Calculated Fermi velocity, maximum zone-centre phonon frequency without LO shift and density of states near the Fermi level for crystals that contain nickel

For 9 crystals that contain nickel we calculated the Fermi velocity, maximum zone-centre phonon frequency without LO shift and density of states near the Fermi level with PBEsol, using SIESTA 5.4.2, and the results are collected in the following table. The mean atomic mass in the table is not a result of the calculations. It follows directly from the formula.

| crystal | structure | mean atomic mass (u) | mean Fermi velocity (×10⁵ m/s) | max. phonon at Γ, no LO shift (cm⁻¹) | DOS within 0.2 eV of the Fermi level (states/eV per atom) |
|---|---|---|---|---|---|
| InNiSn | half-Heusler | 97.41 | 9.000 | 188 | 0.4 |
| NiSe | NiAs type | 68.83 | 3.952 | 219 | 0.7 |
| Ni2CuSn | F-43m | 74.91 | 6.073 | 228 | 0.6 |
| NiPdSn2 | P-3m1 | 100.63 | 7.296 | 234 | 0.5 |
| NiPd | CsCl type | 82.56 | 2.759 | 247 | 1.5 |
| NiAg | R-3m | 83.28 | 3.158 | 264 | 1.0 |
| GaNi3 | Cu3Au type | 61.45 | 2.306 | 269 | 0.9 |
| NiPdSi | half-Heusler | 64.40 | 4.860 | 369 | 0.6 |
| LiGa2Ni | Heusler | 51.27 | 9.535 | 419 | 0.2 |

Of the crystals in the table, LiGa2Ni has the highest maximum zone-centre phonon frequency without LO shift, at 419 cm⁻¹, and InNiSn has the lowest maximum zone-centre phonon frequency without LO shift, at 188 cm⁻¹. As a rule of thumb for this table, the maximum zone-centre phonon frequency without LO shift is lower in crystals whose mean atomic mass is higher. Not every pair fits. NiAg has a mean atomic mass of 83.28 u and NiSe one of 68.83 u, so the mean atomic mass of NiAg is higher, but the maximum zone-centre phonon frequency without LO shift of NiAg is higher: 264 cm⁻¹, compared with 219 cm⁻¹ for NiSe. Among the crystals that contain tin, 3 in all, the mean maximum zone-centre phonon frequency without LO shift is 217 cm⁻¹, while the remaining crystals average 298 cm⁻¹.